### Films that contain silicon: mean nearest-neighbour distance, surface energy and work function

This table holds calculated values of mean nearest-neighbour distance, surface energy and work function for 9 films that contain silicon. The calculations used r2SCAN and were run in VASP.

<table>
<tr><th>crystal</th><th>crystal structure</th><th>film</th><th>mean nearest-neighbour distance (Å)</th><th>surface energy (J/m²)</th><th>work function (eV)</th></tr>
<tr><td>NiIrSiGe(110)</td><td>Pmm2</td><td>9.1 Å</td><td>2.37</td><td>1.01</td><td>4.861</td></tr>
<tr><td>PtIrSiGe(100)</td><td>Pmn2_1</td><td>5.4 Å</td><td>2.39</td><td>1.76</td><td>4.860</td></tr>
<tr><td>ZrWSi2(010)</td><td>Pmc2_1</td><td>10.0 Å</td><td>2.49</td><td>1.89</td><td>3.462</td></tr>
<tr><td>FeSi2(110)</td><td>fluorite</td><td>9.4 Å</td><td>2.29</td><td>1.66</td><td>4.817</td></tr>
<tr><td>VWSi4(010)</td><td>Cmmm</td><td>11.7 Å</td><td>2.51</td><td>2.44</td><td>4.435</td></tr>
<tr><td>BaAlSi(11-20)</td><td>P-6m2</td><td>8.6 Å</td><td>2.80</td><td>0.88</td><td>3.237</td></tr>
<tr><td>Si2GeSnC2(010)</td><td>Cm</td><td>5.1 Å</td><td>1.98</td><td>1.51</td><td>5.095</td></tr>
<tr><td>NiRuSi2(100)</td><td>P2_1</td><td>13.7 Å</td><td>2.34</td><td>2.61</td><td>4.377</td></tr>
<tr><td>TaAlSiC(11-20)</td><td>R3m</td><td>6.1 Å</td><td>2.11</td><td>1.88</td><td>4.078</td></tr>
</table>

Sorting the crystals by work function gives no recognizable pattern in the surface energy. With work functions of 4.861 eV and 4.860 eV, NiIrSiGe(110) and PtIrSiGe(100) are close in work function. Their surface energies differ clearly, at 1.01 J/m² and 1.76 J/m². Of all entries, NiRuSi2(100) has the highest surface energy, 2.61 J/m², and BaAlSi(11-20) the lowest, 0.88 J/m².